## The formation energy and volume per atom of crystals that contain indium

The 7 crystals that contain indium in the table below were calculated with PET-MAD-S 1.6 in UPET 0.3.1, and for each we give the formation energy and volume per atom.

| crystal | structure | formation energy (eV/atom) | volume per atom (Å³) |
|---|---|---|---|
| Na3InF6 | P2_1/c | -2.969 | 13.28 |
| Y3ScIn2N6 | Pmmm | -1.320 | 13.52 |
| Al3In4BN8 | Cm | -0.548 | 12.31 |
| InPd3 | I4/mmm | -0.510 | 16.00 |
| Ga5InAs6 | Cm | -0.409 | 23.76 |
| In6As5P | Pm | -0.377 | 27.94 |
| GaInBSb3 | Imm2 | 0.121 | 26.68 |

On the whole, the volume per atom rises with the formation energy. Compare Al3In4BN8 and Na3InF6. Al3In4BN8 has the higher formation energy, -0.548 eV/atom against -2.969 eV/atom, yet the volume per atom of Al3In4BN8, at 12.31 Å³, is smaller than the 13.28 Å³ of Na3InF6.